## Films with (10-10) faces: work function and surface energy

The table below lists the work function and surface energy of 15 films with (10-10) faces, all calculated with PBEsol in VASP 6.6.1.

| crystal | crystal structure | film | work function (eV) | surface energy (J/m²) |
|---|---|---|---|---|
| PdBi(10-10) | NiAs type | 14.7 Å | 4.2 | 0.809 |
| Na2MgSn(10-10) | P6_3/mmc | 8.7 Å | 3.2 | 0.697 |
| CoSn(10-10) | P6/mmm | 16.6 Å | 4.3 | 1.420 |
| TiNb3Al2Ru6(10-10) | P-3m1 | 3.8 Å | 4.3 | 2.942 |
| AuPt(10-10) | R-3m | 4.1 Å | 5.6 | 1.630 |
| NiAg(10-10) | R-3m | 3.9 Å | 4.9 | 1.560 |
| CoPd(10-10) | R-3m | 4.6 Å | 4.8 | 2.018 |
| PtTeSe(10-10) | P-3m1 | 10.2 Å | 5.0 | 0.680 |
| Al2Cu(10-10) | P-3m1 | 7.4 Å | 4.1 | 1.156 |
| CuSn(10-10) | NiAs type | 3.6 Å | 4.3 | 0.805 |
| Ta2GaC(10-10) | P6_3/mmc | 5.4 Å | 4.4 | 2.802 |
| V2C(10-10) | CdI2 type | 5.0 Å | 3.4 | 3.590 |
| ZrRuP(10-10) | P-62m | 16.7 Å | 3.6 | 2.589 |
| Cu(10-10) | hcp | 6.6 Å | 4.7 | 1.667 |
| In5Sn(10-10) | R32 | 9.9 Å | 4.0 | 0.409 |

As far as this table goes, the work function doesn't follow the surface energy in any consistent way. AuPt(10-10) has the largest work function in the table (5.6 eV), and Na2MgSn(10-10) has the smallest work function (3.2 eV).